**Calculated effective electron mass and band gap of crystals of three elements**

Using CP2K 2026.2 at the revPBE+D3(BJ) level, we obtain the effective electron mass and band gap for 12 crystals of three elements. The table below summarizes them. The geometries rest on PBEsol, with which we relax each crystal before the calculations reported here.

| crystal | structure | electron mass (mₑ) | band gap (eV) |
|---|---|---|---|
| Al5SbAs4 | R3m | 0.331 | 0.7 |
| Al3Sb2P | I-4m2 | 0.177 | 0.9 |
| SrGa2As2 | P2_1/c | 0.326 | 1.1 |
| Li3AgF4 | Im-3m | 0.548 | 1.9 |
| NaInO2 | R-3m | 0.296 | 2.2 |
| Li4HN | I4_1/a | 0.620 | 2.2 |
| Si3Ge3N8 | R3 | 0.359 | 3.1 |
| Mg3H2Cl4 | I4/mmm | 0.382 | 3.9 |
| LaLuO3 | R-3c | 0.582 | 4.0 |
| MgSiO3 | C2/m | 0.391 | 4.4 |
| SrSO3 | P2_1/m | 1.027 | 4.5 |
| Si2GeO6 | C2 | 0.561 | 4.6 |

For the effective electron mass, SrSO3 marks the upper end of the table at 1.027 mₑ, and Al3Sb2P marks the lower end at 0.177 mₑ. The band gap and the effective electron mass largely move together: where the band gap is larger, the effective electron mass is usually larger too. Compare MgSiO3 with Li4HN. The band gap of MgSiO3 is larger (4.4 eV against 2.2 eV), while its effective electron mass is smaller (0.391 mₑ against 0.620 mₑ). Si3Ge3N8 and Li3AgF4 form a further exception. Si3Ge3N8 has the larger band gap (3.1 eV against 1.9 eV), but its effective electron mass of 0.359 mₑ is smaller than the 0.548 mₑ of Li3AgF4.